Calculations with WC in SIESTA 5.4.2 gave the density of states near the Fermi level and work function of 14 films with (11-20) faces. The table shows the results. A separate relaxation with PBEsol gave the crystal structures used here.

| crystal | crystal structure | film | DOS within 0.2 eV of the Fermi level (states/eV per atom) | work function (eV) |
|---|---|---|---|---|
| MnZnO2(11-20) | P-6m2 | 5.3 Å | 0.17 | 3.2 |
| Ga3InC3(11-20) | P-6m2 | 8.6 Å | 0.28 | 4.3 |
| TiTaC2(11-20) | R-3m | 7.7 Å | 0.34 | 3.8 |
| ZnCu6(11-20) | R-3m | 6.4 Å | 0.37 | 4.3 |
| Zr2Ti2CN3(11-20) | R3m | 4.7 Å | 0.39 | 3.0 |
| CoNiSi4(11-20) | R-3m | 9.4 Å | 0.39 | 4.9 |
| AlAg(11-20) | R-3m | 8.8 Å | 0.41 | 4.3 |
| Ti2CN(11-20) | R-3m | 9.0 Å | 0.43 | 3.4 |
| TaN(11-20) | WC type | 7.3 Å | 0.52 | 4.1 |
| Li2Mg4CoAu(11-20) | R-3m | 9.0 Å | 0.58 | 3.4 |
| ZrWC2(11-20) | P-6m2 | 9.1 Å | 0.60 | 3.0 |
| VN(11-20) | WC type | 5.4 Å | 0.76 | 3.8 |
| V2PC(11-20) | P6_3/mmc | 7.6 Å | 0.83 | 4.2 |
| YSi2(11-20) | P6/mmm | 4.1 Å | 0.84 | 4.1 |

The density of states near the Fermi level ranges from 0.17 states/eV per atom for MnZnO2(11-20) to 0.84 states/eV per atom for YSi2(11-20). The work function and the density of states near the Fermi level appear unrelated in this table.